This table gives the formation energy, density and volume per atom for 9 crystals of space group P4/mmm that contain oxygen. The values come from calculations with MACE-MPA-0+D3(BJ), done in MACE 0.3.16. The mean atomic mass in the table was not calculated. It is taken from the formula.

```
crystal    mean atomic mass (u)  formation energy (eV/atom)  density (g/cm³)  volume per atom (Å³)
BaCaHf2O6                  63.0                       −3.55             7.42                  14.1
Ba2TaAlO6                  57.9                       −3.17             7.32                  13.1
BaTi2PbO6                  53.6                       −2.91             7.06                  12.6
Ba2ZrTiO6                  51.0                       −3.38             6.05                  14.0
Sr2TiSnO6                  43.8                       −2.92             5.70                  12.8
BaSrZr2O6                  50.3                       −3.45             5.63                  14.9
BaCaZr2O6                  45.6                       −3.38             5.16                  14.7
Sr2ZrTiO6                  41.0                       −3.39             5.14                  13.3
MgZrAl2O6                  26.5                       −2.88             4.63                   9.5
```

Of all crystals in the table, MgZrAl2O6 has the highest formation energy, at −2.88 eV/atom. The lowest formation energy belongs to BaCaHf2O6, at −3.55 eV/atom. The table shows an inverse link. A higher formation energy mostly comes with a smaller volume per atom. Compare BaCaZr2O6 with Sr2ZrTiO6. The formation energy is higher for BaCaZr2O6 (−3.38 eV/atom) than for Sr2ZrTiO6 (−3.39 eV/atom). Still, the volume per atom of BaCaZr2O6 is larger, at 14.7 Å³ against 13.3 Å³. If only the 6 crystals that contain barium are counted, the mean formation energy is −3.31 eV/atom. The other crystals give a mean of −3.06 eV/atom.